## Computed maximum shift of a host atom and gap between filled and empty levels of oxygen interstitials in crystals that contain tellurium

This table holds calculated values, not measured ones: the maximum shift of a host atom and gap between filled and empty levels of 8 oxygen interstitials in crystals that contain tellurium, obtained with PBE+D3(BJ) in VASP.

```
crystal       crystal structure                            defect  max. shift of a host atom (Å)  gap between filled and empty levels (eV)
Te                       P3_121  O interstitial, cell of 28 atoms                          0.417                                     0.025
Mo2TeS3                    P3m1  O interstitial, cell of 25 atoms                          0.448                                     0.167
Bi2Sb2Te3Se3                R3m  O interstitial, cell of 31 atoms                          0.521                                     0.293
BiSb3Te6                    R3m  O interstitial, cell of 31 atoms                          0.528                                     0.179
BiTe                      P-3m1  O interstitial, cell of 37 atoms                          0.574                                     0.086
GaIn3TeSe3                 P3m1  O interstitial, cell of 33 atoms                          0.610                                     0.482
InTe                   P6_3/mmc  O interstitial, cell of 33 atoms                          0.803                                     0.509
Hf2TeSe3                 P2_1/m  O interstitial, cell of 25 atoms                          0.838                                     0.000
```

Of all the crystals here, the O interstitial in Hf2TeSe3 has the largest maximum shift of a host atom (0.838 Å), while the O interstitial in Te has the smallest (0.417 Å). The gap between filled and empty levels and the maximum shift of a host atom do not appear to be related in any clear way here.